For 12 crystals that contain antimony I calculated the density, formation energy and mean nearest-neighbour distance with WC, using SIESTA, and the following table sets out the results.

```
crystal,density (g/cm³),formation energy (eV/atom),mean nearest-neighbour distance (Å)
In4Sb3N (P-4m2),6.0,0.12,2.62
Na7Pt4Sb (R3),6.0,0.06,2.75
Ni3Sb4 (C2/m),8.5,-0.07,2.60
GaInSb2 (Ima2),5.5,-0.08,2.71
In5Sb4As (R3m),5.6,-0.09,2.78
In3SbAsP (Imm2),5.3,-0.13,2.66
TaNbSb4 (P2/m),9.3,-0.20,2.86
GeBiSbS4 (I-4m2),5.3,-0.26,2.73
Ca3Ag3SbAsP (P-6),5.8,-0.80,2.81
La2Sb (I4/mmm),6.9,-0.91,3.29
Rb2AgSbI6 (P4/mmm),4.7,-1.10,3.12
Rb2NaSbI6 (P4/mmm),4.1,-1.31,3.14
```

If I compare two crystals from the table, the one with the higher formation energy more often than not has the smaller mean nearest-neighbour distance. Compare Na7Pt4Sb and In3SbAsP. The formation energy is 0.06 eV/atom for Na7Pt4Sb and -0.13 eV/atom for In3SbAsP, the mean nearest-neighbour distance 2.75 Å and 2.66 Å. Here the crystal with the higher formation energy has the larger mean nearest-neighbour distance, contrary to the trend. I should add that calculations of this kind cannot show whether every crystal here can be made. Some exist only on paper.